# Fermi velocity, maximum atomic spin moment, formation energy and density of states near the Fermi level for crystals that contain ruthenium

The table below gives calculated Fermi velocity, maximum atomic spin moment, formation energy and density of states near the Fermi level for 6 crystals that contain ruthenium, obtained with PBE as implemented in ABINIT 10.8.3.

```
crystal  structure  mean Fermi velocity (×10⁵ m/s)  max. spin moment of an atom (μB)  formation energy (eV/atom)  DOS within 0.2 eV of the Fermi level (states/eV per atom)
CoRu         P-3m1                            3.62                             1.563                       0.107                                                        1.1
CoNiRu2      P-6m2                            3.36                             1.127                       0.136                                                        1.1
CoRu          R-3m                            4.00                             1.143                       0.197                                                        1.4
CoRu     CsCl type                            3.24                             1.426                       0.336                                                        1.7
RuMo     CsCl type                            3.62                             0.416                       0.342                                                        1.8
AgRu       WC type                            3.61                             0.901                       0.565                                                        1.2
```

As a rule, though not without exception, a higher formation energy is accompanied by a smaller maximum atomic spin moment in this set. The trend does not hold for CoRu (CsCl type) and CoNiRu2. Although CoRu (CsCl type) has the higher formation energy of the two (0.336 eV/atom versus 0.136 eV/atom), its maximum atomic spin moment of 1.426 μB is larger than that of CoNiRu2 (1.127 μB). CoRu (CsCl type) and RuMo have nearly the same formation energy (0.336 eV/atom and 0.342 eV/atom) but clearly different values of maximum atomic spin moment (1.426 μB and 0.416 μB). The values of formation energy span from 0.107 eV/atom (CoRu (P-3m1)) up to 0.565 eV/atom (AgRu).